## Calculated density of states near the Fermi level and work function for films that contain zirconium

The following table contains calculated values: the density of states near the Fermi level and work function of 8 films that contain zirconium, obtained with optB88-vdW in SIESTA. The calculations use structures that had previously been relaxed with PBE.

| crystal | crystal structure | film | DOS within 0.2 eV of the Fermi level (states/eV per atom) | work function (eV) |
|---|---|---|---|---|
| ZrTiSi4(010) | P2_1/m | 3.6 Å | 0.525 | 4.2 |
| ZrInCuBi(100) | P4/nmm | 4.2 Å | 0.506 | 4.4 |
| LiZrTa(10-10) | P6_3/mmc | 16.5 Å | 0.958 | 3.0 |
| Zr3CN2(010) | Immm | 9.3 Å | 0.241 | 2.6 |
| ZrTe(100) | Pnma | 11.1 Å | 0.808 | 4.6 |
| ZrSiGe(010) | Fdd2 | 11.4 Å | 0.524 | 3.5 |
| ZrP2(010) | Pnma | 3.5 Å | 0.395 | 4.4 |
| ZrNbZn2(010) | Amm2 | 7.9 Å | 1.146 | 3.2 |

ZrNbZn2(010) shows the highest density of states near the Fermi level in the table (1.146 states/eV per atom), while the lowest belongs to Zr3CN2(010) (0.241 states/eV per atom). Sorting the crystals by work function gives no recognizable order in the density of states near the Fermi level.